The table covers 13 crystals of space group R3m. Its columns give the shear modulus and longitudinal speed of sound, as calculated with GFN1-xTB in tblite 0.8.0.

```
crystal     shear modulus (GPa)  longitudinal speed of sound (km/s)
Al4GaAs5                   28.2                               4.962
Al2In3P4N                  26.7                               5.085
B4AsP3                    133.7                               9.734
Si3Ge4Sn3                  24.1                               4.510
Al4As3P                    30.1                               5.555
MgGa2O4                    45.5                               5.862
Al8As4P3N                  30.1                               5.846
Al3GaSbAs3                 24.7                               4.322
MgGa4CdO8                  33.1                               5.011
Si4GeC5                   129.6                              10.214
Ge5Sn4Pb                   18.9                               3.745
Ga5As2P3                   35.4                               5.104
Al2GaIn2P5                 31.6                               5.556
```

The longitudinal speed of sound ranges from 3.745 km/s for Ge5Sn4Pb to 10.214 km/s for Si4GeC5. The table shows a tendency. The higher the longitudinal speed of sound, the higher the shear modulus, in most cases. The tendency does not hold for Al8As4P3N and Ga5As2P3. The longitudinal speed of sound of Al8As4P3N is higher: 5.846 km/s against 5.104 km/s. But its shear modulus is lower: 30.1 GPa against 35.4 GPa. An additional exception involves Al4As3P and MgGa4CdO8. Al4As3P has a higher longitudinal speed of sound, with 5.555 km/s against 5.011 km/s for MgGa4CdO8. Its shear modulus of 30.1 GPa is nevertheless lower than the 33.1 GPa of MgGa4CdO8.

Calculations of this kind do not show whether all of these crystals can be made. Some of them exist only on paper.